The table below lists lattice parameter a and density for 7 crystals of space group P4_2/nmc, all calculated at the LDA level with SIESTA. Usually, LDA underestimates volumes slightly compared with measurements, so the densities come out slightly high.

| crystal | a (Å) | density (g/cm³) |
|---|---|---|
| HfO2 | 3.5302 | 11.0 |
| SnO2 | 3.5644 | 7.4 |
| ZrO2 | 3.5684 | 6.3 |
| ZrSe2 | 4.5859 | 6.0 |
| TiO2 | 3.3429 | 4.7 |
| ZrS2 | 4.3432 | 4.4 |
| GeS2 | 3.4717 | 3.6 |

Ranked by lattice parameter a, ZrSe2 stands at the top with 4.5859 Å and TiO2 at the bottom with 3.3429 Å. No clear connection between density and lattice parameter a appears in these results. Going down the group in ZrO2 3.5684 Å, ZrS2 4.3432 Å, ZrSe2 4.5859 Å, the lattice parameter a increases every time.